Calculations with PBE+D3(BJ) in CP2K give the density of states near the Fermi level, density and lattice parameter a of the 6 crystals of space group R3m that contain carbon listed here. The mean atomic mass follows from the formula alone and does not come from the calculations.

```
crystal  DOS within 0.2 eV of the Fermi level (states/eV per atom)  density (g/cm³)  a (Å)  mean atomic mass (u)
Si3C                                                         0.196             2.81  3.334                  24.1
Si5C3                                                        0.273             3.25  2.716                  22.1
Si2GeC                                                       0.080             3.71  3.525                  35.2
GeSnCS                                                       0.279             4.93  4.098                  58.9
GeSnSeC                                                      0.409             5.25  4.172                  70.6
GeSnPbC                                                      0.191             7.00  4.075                 102.6
```

The largest lattice parameter a in the table belongs to GeSnSeC (4.172 Å), the smallest to Si5C3 (2.716 Å). Crystals with a higher mean atomic mass tend to have a larger lattice parameter a as well. GeSnPbC and GeSnCS go against this tendency. The mean atomic mass of GeSnPbC is higher (102.6 u against 58.9 u), while its lattice parameter a is smaller: 4.075 Å against 4.098 Å.